**Crystals that contain sulfur: minimum direct gaps**

Below are the minimum direct gaps of 6 crystals that contain sulfur. The calculations used TASK as implemented in GPAW. Before the calculations, each structure was relaxed using r2SCAN+rVV10. The mean atomic mass was obtained from the formula and is not an output of the runs.

```json
[
  {"crystal": "W3Te5S (Cm)", "mean atomic mass (u)": 135.7, "minimum direct gap (eV)": 1.3},
  {"crystal": "MoS3 (Pnma)", "mean atomic mass (u)": 48.0, "minimum direct gap (eV)": 1.5},
  {"crystal": "MgSnTeS (R3m)", "mean atomic mass (u)": 75.7, "minimum direct gap (eV)": 1.9},
  {"crystal": "InS (R-3m)", "mean atomic mass (u)": 73.4, "minimum direct gap (eV)": 1.9},
  {"crystal": "AlS (R-3m)", "mean atomic mass (u)": 29.5, "minimum direct gap (eV)": 3.3},
  {"crystal": "BS (R-3m)", "mean atomic mass (u)": 21.4, "minimum direct gap (eV)": 3.5}
]
```

There is a tendency for the minimum direct gap to be smaller when the mean atomic mass is higher. The tendency does not hold for MgSnTeS and MoS3. Although MgSnTeS has a higher mean atomic mass (75.7 u against 48.0 u), its minimum direct gap of 1.9 eV is larger than the 1.5 eV of MoS3. BS has the largest minimum direct gap in the table, 3.5 eV, and W3Te5S has the smallest minimum direct gap, 1.3 eV.